Using VASP at the OFR2 level, we obtain the effective electron mass, band gap and mean nearest-neighbour distance of 6 crystals that contain sodium, listed in the table.

```json
[
  {"crystal": "Na2AlGaS4 (I-4)", "electron mass (mₑ)": 0.31, "band gap (eV)": 3.33, "mean nearest-neighbour distance (Å)": 2.38},
  {"crystal": "CsNa2P (Heusler)", "electron mass (mₑ)": 0.34, "band gap (eV)": 1.12, "mean nearest-neighbour distance (Å)": 3.25},
  {"crystal": "CsNa2As (Heusler)", "electron mass (mₑ)": 0.12, "band gap (eV)": 1.03, "mean nearest-neighbour distance (Å)": 3.30},
  {"crystal": "CsNa2Sb (Heusler)", "electron mass (mₑ)": 0.30, "band gap (eV)": 0.94, "mean nearest-neighbour distance (Å)": 3.44},
  {"crystal": "NaMg4As2P (P4/mmm)", "electron mass (mₑ)": 0.40, "band gap (eV)": 0.85, "mean nearest-neighbour distance (Å)": 2.72},
  {"crystal": "CsNa2Bi (Heusler)", "electron mass (mₑ)": 0.05, "band gap (eV)": 0.44, "mean nearest-neighbour distance (Å)": 3.51}
]
```

The table shows a tendency for the effective electron mass to decrease as the mean nearest-neighbour distance increases. A case that does not fit is the comparison of CsNa2P (mean nearest-neighbour distance 3.25 Å, effective electron mass 0.34 mₑ) with Na2AlGaS4 (mean nearest-neighbour distance 2.38 Å, effective electron mass 0.31 mₑ), where the larger mean nearest-neighbour distance is accompanied by a larger effective electron mass. The mean nearest-neighbour distance spans from 2.38 Å for Na2AlGaS4 to 3.51 Å for CsNa2Bi. Going down the group in the series CsNa2P 3.25 Å, CsNa2As 3.30 Å, CsNa2Sb 3.44 Å, CsNa2Bi 3.51 Å, we see the mean nearest-neighbour distance increase step by step.